This table gives calculated values of the longitudinal speed of sound, Poisson's ratio, mean nearest-neighbour distance and transverse speed of sound for 18 crystals of space group C2/m that contain oxygen, obtained with PBE in the unnamed plane-wave code.

```json
[
  {"crystal": "Y2O3", "longitudinal speed of sound (km/s)": 6.5, "Poisson's ratio": 0.307, "mean nearest-neighbour distance (Å)": 2.243, "transverse speed of sound (km/s)": 3.4},
  {"crystal": "Ba2LaSbO6", "longitudinal speed of sound (km/s)": 5.1, "Poisson's ratio": 0.355, "mean nearest-neighbour distance (Å)": 2.207, "transverse speed of sound (km/s)": 2.4},
  {"crystal": "In2Ag3BiO6", "longitudinal speed of sound (km/s)": 4.3, "Poisson's ratio": 0.375, "mean nearest-neighbour distance (Å)": 2.140, "transverse speed of sound (km/s)": 1.9},
  {"crystal": "Mg4Zn3O7", "longitudinal speed of sound (km/s)": 7.5, "Poisson's ratio": 0.261, "mean nearest-neighbour distance (Å)": 2.124, "transverse speed of sound (km/s)": 4.3},
  {"crystal": "InAg7O4", "longitudinal speed of sound (km/s)": 3.0, "Poisson's ratio": 0.469, "mean nearest-neighbour distance (Å)": 2.111, "transverse speed of sound (km/s)": 0.7},
  {"crystal": "KSn2BiO6", "longitudinal speed of sound (km/s)": 4.8, "Poisson's ratio": 0.325, "mean nearest-neighbour distance (Å)": 2.106, "transverse speed of sound (km/s)": 2.5},
  {"crystal": "InAu7O4", "longitudinal speed of sound (km/s)": 2.6, "Poisson's ratio": 0.460, "mean nearest-neighbour distance (Å)": 2.094, "transverse speed of sound (km/s)": 0.7},
  {"crystal": "Cd2Bi2O7", "longitudinal speed of sound (km/s)": 3.6, "Poisson's ratio": 0.366, "mean nearest-neighbour distance (Å)": 2.083, "transverse speed of sound (km/s)": 1.6},
  {"crystal": "NaMnO2", "longitudinal speed of sound (km/s)": 6.2, "Poisson's ratio": 0.227, "mean nearest-neighbour distance (Å)": 2.041, "transverse speed of sound (km/s)": 3.7},
  {"crystal": "Cd2Sb2O7", "longitudinal speed of sound (km/s)": 4.5, "Poisson's ratio": 0.365, "mean nearest-neighbour distance (Å)": 1.980, "transverse speed of sound (km/s)": 2.1},
  {"crystal": "ZnWO3", "longitudinal speed of sound (km/s)": 5.1, "Poisson's ratio": 0.358, "mean nearest-neighbour distance (Å)": 1.953, "transverse speed of sound (km/s)": 2.4},
  {"crystal": "GaInO3", "longitudinal speed of sound (km/s)": 5.8, "Poisson's ratio": 0.316, "mean nearest-neighbour distance (Å)": 1.923, "transverse speed of sound (km/s)": 3.0},
  {"crystal": "InCu7O4", "longitudinal speed of sound (km/s)": 3.9, "Poisson's ratio": 0.451, "mean nearest-neighbour distance (Å)": 1.909, "transverse speed of sound (km/s)": 1.2},
  {"crystal": "Li7InO4", "longitudinal speed of sound (km/s)": 4.8, "Poisson's ratio": 0.379, "mean nearest-neighbour distance (Å)": 1.866, "transverse speed of sound (km/s)": 2.1},
  {"crystal": "Cd2As2O7", "longitudinal speed of sound (km/s)": 5.1, "Poisson's ratio": 0.348, "mean nearest-neighbour distance (Å)": 1.805, "transverse speed of sound (km/s)": 2.4},
  {"crystal": "V2Mn2O7", "longitudinal speed of sound (km/s)": 6.1, "Poisson's ratio": 0.345, "mean nearest-neighbour distance (Å)": 1.803, "transverse speed of sound (km/s)": 3.0},
  {"crystal": "Cd2P2O7", "longitudinal speed of sound (km/s)": 5.8, "Poisson's ratio": 0.336, "mean nearest-neighbour distance (Å)": 1.676, "transverse speed of sound (km/s)": 2.9},
  {"crystal": "NaLi3H8Cl4O4", "longitudinal speed of sound (km/s)": 4.8, "Poisson's ratio": 0.277, "mean nearest-neighbour distance (Å)": 1.460, "transverse speed of sound (km/s)": 2.7}
]
```

Here the mean nearest-neighbour distance and the transverse speed of sound do not vary together in any recognizable way. Although the mean nearest-neighbour distance of GaInO3 (1.923 Å) is close to that of InCu7O4 (1.909 Å), the transverse speed of sound of GaInO3 is 3.0 km/s, clearly different from the 1.2 km/s of InCu7O4. The mean nearest-neighbour distance ranges from 1.460 Å for NaLi3H8Cl4O4 to 2.243 Å for Y2O3.